I calculated the effective hole mass and minimum direct gap for 12 crystals of four elements with LDA, using GPAW 26.7.0, and put the results in the table below. The structures themselves come from an earlier relaxation with r2SCAN+rVV10, not with the method used here.

```
crystal     structure  hole mass (mₑ)  minimum direct gap (eV)
Ge4Te2SeS          Pm             0.2                     0.29
Sn4Te2SeS          Pm             0.2                     0.30
GeBi3SbTe7       P3m1             0.1                     0.41
InGeBi3Se7       P3m1             0.5                     0.51
Ge3SnTeSe3         Pm             0.4                     0.57
Ge4SnTe4Se        R3m             0.2                     0.59
ScGe2SbSe5       P3m1             1.0                     0.67
W2Mo2Se7S        P3m1             1.2                     0.72
Sn4TeSeS2          Pm             0.7                     0.77
ScGe2SbS5        P3m1             0.6                     0.82
ScPbPI2         P-6m2             0.9                     1.01
MgZrGe2O5        P3m1             4.0                     1.17
```

As a rule, a larger minimum direct gap goes along with a larger effective hole mass in this table, though it doesn't hold for every pair. ScGe2SbS5 and ScGe2SbSe5 go against it. The minimum direct gap of ScGe2SbS5 is larger than that of ScGe2SbSe5 (0.82 eV and 0.67 eV), but the effective hole mass of ScGe2SbS5 is smaller: 0.6 mₑ compared with 1.0 mₑ. The mean effective hole mass is 0.3 mₑ among the 6 crystals that contain tellurium and 1.4 mₑ among the remaining ones. The largest effective hole mass here belongs to MgZrGe2O5, at 4.0 mₑ. The smallest effective hole mass belongs to GeBi3SbTe7, at 0.1 mₑ. Calculations of this kind can't show whether all of these crystals can be made. A few of them exist only on paper so far.